The density of states near the Fermi level, volume per atom and density shown for these 12 crystals that contain tin are calculated values, obtained with HISS in the unnamed plane-wave code. Unlike the other columns, the mean atomic mass comes straight from the formula rather than from the calculations.

```
crystal     structure  DOS within 0.2 eV of the Fermi level (states/eV per atom)  volume per atom (Å³)  mean atomic mass (u)  density (g/cm³)
Au5Sn             R32                                                      0.201                  18.3                   184             16.7
AuPdSn4        P4/mmm                                                      0.321                  23.7                   130              9.1
NiCuAu2Sn4       C2/m                                                      0.257                  19.8                   124             10.4
NiAuSn4        P4/mmm                                                      0.322                  22.3                   122              9.1
NiAuPd4Sn2       Pmmm                                                      0.284                  15.7                   115             12.2
RuSn2          I4/mcm                                                      0.422                  19.0                   113              9.9
Ag3Sn            Pmmn                                                      0.203                  19.0                   111              9.7
NiAgPd4Sn2       Pmmm                                                      0.307                  15.7                   104             10.9
Mo3Sn           Pm-3n                                                      0.462                  16.1                   102             10.5
NiCuAg2Sn4       C2/m                                                      0.273                  20.3                   102              8.3
NiSn        CsCl type                                                      0.353                  15.5                    89              9.5
VSnO2            R-3m                                                      0.097                  13.5                    50              6.2
```

VSnO2 has the lowest density of states near the Fermi level in the set, 0.097 states/eV per atom, while that of Mo3Sn is the highest, at 0.462 states/eV per atom. There is no obvious trend linking volume per atom to density of states near the Fermi level among these crystals.